Here you will find 7 crystals of space group P-42m, each with its mean nearest-neighbour distance, formation energy, lattice parameter c and minimum direct gap. None of these values are measured. They come from WC calculations run in GPAW.

| crystal | mean nearest-neighbour distance (Å) | formation energy (eV/atom) | c (Å) | minimum direct gap (eV) |
|---|---|---|---|---|
| Sc2GaInN4 | 2.04 | -0.9280 | 4.76 | 1.9 |
| YAlGa2N4 | 1.98 | -0.8607 | 4.62 | 2.1 |
| Al2GaInN4 | 1.95 | -0.8039 | 4.57 | 1.8 |
| Y2GaInN4 | 2.10 | -0.7981 | 4.91 | 0.4 |
| GaInB2N4 | 1.75 | -0.2808 | 4.46 | 1.8 |
| AlGaB2P4 | 2.11 | -0.2263 | 5.21 | 0.6 |
| AlGaB2As4 | 2.21 | -0.0014 | 5.41 | 0.6 |

The formation energy ranges from -0.9280 eV/atom for Sc2GaInN4 to -0.0014 eV/atom for AlGaB2As4. As a rule, the minimum direct gap is smaller where the formation energy is higher. This is a tendency, not a strict law. Compare AlGaB2P4 with Y2GaInN4. Although AlGaB2P4 has the higher formation energy (-0.2263 eV/atom, against -0.7981 eV/atom), its minimum direct gap of 0.6 eV is larger than the 0.4 eV of Y2GaInN4.